Computed surface energy and minimum direct gap for films with (11-20) faces

The surface energy and minimum direct gap shown here for 7 films with (11-20) faces come from PBEsol calculations run in Quantum ESPRESSO.

```
crystal             crystal structure   film  surface energy (J/m²)  minimum direct gap (eV)
Ga2InBiSb2(11-20)                P3m1  8.9 Å                   0.44                     0.62
AlIn4AsP4(11-20)                  R3m  6.2 Å                   0.72                     0.66
MgSnN2(11-20)                     R3m  3.4 Å                   1.25                     1.33
KSn2AsBr2(11-20)                P-6m2  4.2 Å                   0.22                     1.46
CdZnS2(11-20)                     R3m  9.8 Å                   0.38                     1.90
MgCd4Te2Se3(11-20)                R3m  4.4 Å                   0.27                     2.08
AgHF2(11-20)                     R-3m  3.7 Å                   0.17                     2.52
```

At 2.52 eV, the minimum direct gap of AgHF2(11-20) is the largest minimum direct gap here. The smallest minimum direct gap is that of Ga2InBiSb2(11-20), at 0.62 eV. On the whole, a larger minimum direct gap goes along with a lower surface energy in this table. MgSnN2(11-20) doesn't follow this tendency: its minimum direct gap is larger than that of Ga2InBiSb2(11-20) (1.33 eV against 0.62 eV), yet its surface energy is higher (1.25 J/m² against 0.44 J/m²).